Table of elastic constant C33 and volume per atom for crystals of space group P-3m1

The data set covers 13 crystals of space group P-3m1. For each of them the table gives the elastic constant C33 and volume per atom, calculated with PET-OMat-S in UPET 0.3.1.

\begin{tabular}{lrr}
\hline
crystal & C33 (GPa) & volume per atom (Å³) \\
\hline
TaRuN2 & 524 & 10.446 \\
TlIr2Pb2 & 104 & 22.604 \\
In3Ag2 & 85 & 23.982 \\
SrSi2Sn2 & 65 & 27.112 \\
Cr4W3MoN8 & 680 & 9.329 \\
BaSn2 & 34 & 36.682 \\
PdPtTe2 & 131 & 22.186 \\
Hf3Ti3Al2C4 & 298 & 14.136 \\
Ta2VC3 & 509 & 10.532 \\
Ti4Ta2CN & 276 & 14.195 \\
W3Mo5N8 & 725 & 10.176 \\
ZnFeTe2 & 93 & 20.200 \\
SrZn2Si2 & 82 & 22.227 \\
\hline
\end{tabular}

- As a rule, the volume per atom is smaller where the elastic constant C33 is higher, though not in every case.
- This does not hold for TlIr2Pb2 and ZnFeTe2: TlIr2Pb2 has the higher elastic constant C33 of the two, 104 GPa against 93 GPa, and still the larger volume per atom, 22.604 Å³ against 20.200 Å³.
- The 4 crystals that contain nitrogen have a mean elastic constant C33 of 551 GPa, the others one of 156 GPa.
- The elastic constant C33 is highest for W3Mo5N8, at 725 GPa, and lowest for BaSn2, at 34 GPa.

Some of the crystals in this data set exist only on paper, and calculations like these do not show which of them can be made.